For 9 crystals of space group R-3m that contain selenium the table gives band gap and lattice parameter a, each value calculated at the r2SCAN+D3(BJ) level with the unnamed code.

```
crystal    band gap (eV)   a (Å)
TiSe2               0.00  3.5332
HfSe2               0.71  3.7540
Al2TeSe2            0.00  3.7593
MgAl2Se4            1.80  3.8685
Sb2TeSe2            0.51  4.1139
Bi8Se9              0.00  4.1887
Bi2TeSe2            1.00  4.2352
Bi4Te3Se3           0.60  4.2701
Bi2Te2Se            0.55  4.3013
```

Sorting by band gap leaves the lattice parameters a scattered, so for this set there is no clear link between them.